Calculations with PBEsol in VASP yield the mean nearest-neighbour distance and density for 9 crystals that contain iron. These values make up the table. Unlike the other columns, the mean atomic mass requires no calculation beyond the formula.

\begin{tabular}{lrrrr}
\hline
crystal & structure & mean nearest-neighbour distance (Å) & mean atomic mass (u) & density (g/cm³) \\
\hline
Sc2AlFeO6 & R-3 & 1.9458 & 27 & 4.3 \\
La2AlFeO6 & R-3m & 2.0410 & 46 & 6.9 \\
FeO & R-3m & 2.1128 & 36 & 6.5 \\
Fe2Co & R32 & 2.3806 & 57 & 9.6 \\
Mn3Fe6Si2Ge & Immm & 2.3825 & 52 & 8.1 \\
MnFe & WC type & 2.3994 & 55 & 9.2 \\
Fe5Co2NiPt2 & P2/m & 2.4610 & 85 & 11.7 \\
YFeNi4 & P-6m2 & 2.4636 & 63 & 7.9 \\
MnFe2Ni5Pd4 & Pmm2 & 2.5285 & 74 & 10.0 \\
\hline
\end{tabular}

- Crystals with a larger mean nearest-neighbour distance tend to have a higher mean atomic mass as well.
- The tendency does not hold for FeO and La2AlFeO6. Although the mean nearest-neighbour distance is larger for FeO, at 2.1128 Å compared with 2.0410 Å, its mean atomic mass of 36 u is lower than the 46 u of La2AlFeO6.
- Among these crystals, MnFe2Ni5Pd4 reaches the largest mean nearest-neighbour distance. The crystal with the smallest mean nearest-neighbour distance is Sc2AlFeO6.